The maximum shift of a host atom and density of states near the Fermi level of copper interstitials, calculated

Calculated values of maximum shift of a host atom and density of states near the Fermi level follow for 11 copper interstitials. Method: r2SCAN. Program: VASP.

| crystal | crystal structure | defect | max. shift of a host atom (Å) | DOS within 0.4 eV of the Fermi level (states/eV per atom) |
|---|---|---|---|---|
| Si4GeC3 | Pmm2 | Cu interstitial, cell of 33 atoms | 0.57 | 0.084 |
| MgCuSb | half-Heusler | Cu interstitial, cell of 25 atoms | 0.08 | 0.154 |
| ScAs | rock salt | Cu interstitial, cell of 33 atoms | 0.21 | 0.153 |
| HfCu2P2 | P-3m1 | Cu interstitial, cell of 31 atoms | 0.11 | 0.164 |
| Ga2SbAs | P3m1 | Cu interstitial, cell of 37 atoms | 0.11 | 0.160 |
| Ge2PbC3 | P3m1 | Cu interstitial, cell of 25 atoms | 0.38 | 0.198 |
| Si7C | P-43m | Cu interstitial, cell of 33 atoms | 0.07 | 0.126 |
| GaInAsN | P3m1 | Cu interstitial, cell of 37 atoms | 0.14 | 0.065 |
| NbSi2C3 | I-4m2 | Cu interstitial, cell of 31 atoms | 0.27 | 0.314 |
| Cu | fcc | Cu interstitial, cell of 28 atoms | 0.34 | 0.294 |
| Si5GeC4 | Cm | Cu interstitial, cell of 31 atoms | 0.46 | 0.066 |

No clear pattern links the density of states near the Fermi level to the maximum shift of a host atom among these crystals. The smallest maximum shift of a host atom is that of the Cu interstitial in Si7C, 0.07 Å. The largest is that of the Cu interstitial in Si4GeC3, 0.57 Å.